This table gives calculated mean nearest-neighbour distance and surface energy for 10 films with (11-20) faces. The method is MACE-MPA-0, and the program is MACE.

\begin{tabular}{lrrrr}
\hline
crystal & crystal structure & film & mean nearest-neighbour distance (Å) & surface energy (J/m²) \\
\hline
ZrHfCN(11-20) & R3m & 9.8 Å & 2.186 & 2.84 \\
WP(11-20) & WC type & 11.2 Å & 2.429 & 2.19 \\
MgZnO2(11-20) & R-3m & 6.1 Å & 2.021 & 1.66 \\
ZrRuN2(11-20) & R-3m & 6.6 Å & 2.066 & 1.46 \\
SiC2(11-20) & P3m1 & 7.4 Å & 1.671 & 1.28 \\
GaAs(11-20) & wurtzite & 10.2 Å & 2.466 & 0.52 \\
Ga3SbAsP(11-20) & P3m1 & 4.1 Å & 2.429 & 0.44 \\
SrZn2Sb2(11-20) & P-3m1 & 4.5 Å & 2.810 & 0.42 \\
AlInSbAs(11-20) & R3m & 7.9 Å & 2.660 & 0.25 \\
GeSnSb2(11-20) & R3m & 9.7 Å & 2.753 & 0.21 \\
\hline
\end{tabular}

SrZn2Sb2(11-20) has the largest mean nearest-neighbour distance in the table, 2.810 Å, and SiC2(11-20) has the smallest, at 1.671 Å. The mean nearest-neighbour distance and the surface energy tend to move in opposite directions: a larger mean nearest-neighbour distance usually comes with a lower surface energy. Compare ZrHfCN(11-20) with SiC2(11-20): a larger mean nearest-neighbour distance for ZrHfCN(11-20) (2.186 Å against 1.671 Å) comes with a higher surface energy (2.84 J/m² against 1.28 J/m²).